Germanium-doped crystals that contain oxygen: gap between filled and empty levels and substitution energy

Here are 6 germanium-doped crystals that contain oxygen. Their gap between filled and empty levels and substitution energy were calculated with r2SCAN in GPAW.

| crystal | crystal structure | defect | gap between filled and empty levels (eV) | substitution energy (eV) |
|---|---|---|---|---|
| TiO2 | Fd-3m | Ge-doped, cell of 24 atoms | 3.93 | 4.471 |
| SnO2 | P4_2/mnm | Ge-doped, cell of 24 atoms | 1.72 | 0.646 |
| RbMgBO3 | P6_3/mmc | Ge-doped, cell of 36 atoms | 1.59 | 4.051 |
| LuAl2BiO6 | R3 | Ge-doped, cell of 40 atoms | 0.95 | 1.043 |
| BPO4 | I-4 | Ge-doped, cell of 30 atoms | 0.77 | 5.014 |
| NbAsO5 | P4/nmm | Ge-doped, cell of 28 atoms | 0.00 | 0.788 |

There is no clear relation between the gap between filled and empty levels and the substitution energy in this table. The gap between filled and empty levels ranges from 0.00 eV for Ge-doped NbAsO5 to 3.93 eV for Ge-doped TiO2.